### Elastic constant C44, shear modulus and minimum optical phonon frequency of crystals that contain iron

We report here the elastic constant C44, shear modulus and minimum optical phonon frequency of 10 crystals that contain iron, as calculated at the PBEsol level in VASP.

\begin{tabular}{lrrr}
\hline
crystal & C44 (GPa) & shear modulus (GPa) & min. optical phonon at Γ (cm⁻¹) \\
\hline
Al2Fe (I4/mmm) & 172.8 & 116 & 266.53 \\
BeFeCoSi (F-43m) & 172.0 & 151 & 287.72 \\
MnFeNiPt (P4mm) & 117.6 & 92 & 107.01 \\
LiFe3 (Cu3Au type) & 115.7 & 58 & 238.28 \\
ZrFe2Sn (Heusler) & 105.3 & 107 & 205.47 \\
ZrFe2 (cubic Laves) & 84.6 & 71 & 166.16 \\
ScFe2 (cubic Laves) & 81.6 & 70 & 194.72 \\
Sr2LuFeO6 (Fm-3m) & 60.5 & 74 & -122.22 \\
Fe2TeSe (P-6m2) & 36.9 & 41 & 122.49 \\
Fe2AsI (P-6m2) & 14.2 & 17 & 90.05 \\
\hline
\end{tabular}

At 287.72 cm⁻¹, the minimum optical phonon frequency of BeFeCoSi is the highest in the set. The lowest value, -122.22 cm⁻¹, belongs to Sr2LuFeO6. In general, the elastic constant C44 tends to be higher where the minimum optical phonon frequency is higher. This tendency is not without exceptions. ScFe2 has a higher minimum optical phonon frequency than MnFeNiPt (194.72 cm⁻¹ against 107.01 cm⁻¹), yet its elastic constant C44 is lower (81.6 GPa against 117.6 GPa). In the table, imaginary phonon frequencies are given as negative values. Their presence shows that the structure is not stable in this form.